The table lists effective electron mass, mean nearest-neighbour distance and minimum direct gap for 10 crystals that contain oxygen. I calculated every value with PBEsol+U, running VASP.

```
crystal           structure  electron mass (mₑ)  mean nearest-neighbour distance (Å)  minimum direct gap (eV)
SiCO4                 F-43m               0.639                                 1.41                    5.856
Si3GeO8                P2/m               0.462                                 1.79                    3.674
Mg3Zn2O5             I4/mmm               0.283                                 2.09                    3.451
SrTiO3     cubic perovskite               0.599                                 2.12                    2.545
Hf3GeO8                P2/m               0.523                                 2.00                    2.477
In6WO12                 R-3               0.240                                 2.02                    2.088
In6TeO12                R-3               0.172                                 2.03                    1.156
MgZnCdO3                 Cm               0.210                                 1.97                    1.116
MgZnRh4O8             F-43m               0.561                                 1.99                    0.896
MgZnIr4O8             F-43m               0.481                                 2.02                    0.814
```

Looking at mean nearest-neighbour distance, SrTiO3 comes out highest at 2.12 Å and SiCO4 lowest at 1.41 Å. No clear link shows up between the effective electron mass and the mean nearest-neighbour distance in this set.

Whether all of these crystals can be made is not something these calculations tell us. Some are known only on paper.